Calculated values of outward shift of the neighbours and defect formation energy are given below for 16 point defects in crystals that contain tantalum. All calculations used PBEsol and were run in the unnamed code.

```
crystal,crystal structure,defect,mean outward shift of neighbours (Å),defect formation energy (eV)
K2TaNbO6,Pmm2,"O vacancy (site 4 of 5), cell of 29 atoms",0.17,5.40
SrTaO3,cubic perovskite,"Sr-on-Ta antisite, cell of 40 atoms",0.14,1.98
Ta3V3B4,P2/m,"B vacancy (site 1 of 2), cell of 29 atoms",0.12,3.09
HfTaC2,R-3m,"Ta vacancy, cell of 27 atoms",0.09,6.62
HfTa2Nb2C5,Cm,"C vacancy (site 5 of 5), cell of 29 atoms",0.08,0.66
HfTa4C5,C2/m,"C vacancy (next to 2 Hf and 4 Ta), cell of 29 atoms",0.08,0.79
HfTaNb2C4,P4mm,"Hf-on-Ta antisite, cell of 32 atoms",0.03,-0.75
Ti7TaC4,R3m,"C vacancy (next to 6 Ti), cell of 23 atoms",0.03,2.98
Ta3CN2,R32,"C vacancy, cell of 23 atoms",0.02,2.13
Ta6NbCu2Ru5,Pm,"Ru-on-Cu antisite (13-fold site), cell of 28 atoms",0.01,-0.92
TaN,WC type,"N vacancy, −2.4% biaxial strain in the (0001) plane, cell of 35 atoms",0.00,5.01
TaCo4Ir,F-43m,"Ir vacancy, cell of 23 atoms",0.00,3.18
Ta6AlSiC4,P-6m2,"Ta vacancy (site 2 of 3), cell of 47 atoms",0.00,3.58
TaV4Mo,F-43m,"V-on-Ta antisite, cell of 24 atoms",-0.02,0.74
TaSi4C5,R3m,"C vacancy (site 2 of 5), cell of 39 atoms",-0.15,0.89
ZrHf2TaO8,Amm2,"O vacancy (site 2 of 6), cell of 23 atoms",-0.32,4.58
```

Comparing defect formation energy with outward shift of the neighbours across the table shows no obvious pattern. Of the crystals listed, the O vacancy in K2TaNbO6 has the largest outward shift of the neighbours (0.17 Å) and the O vacancy in ZrHf2TaO8 the smallest (-0.32 Å). Defect energies are given for neutral defects, with atoms exchanged with the pure elements.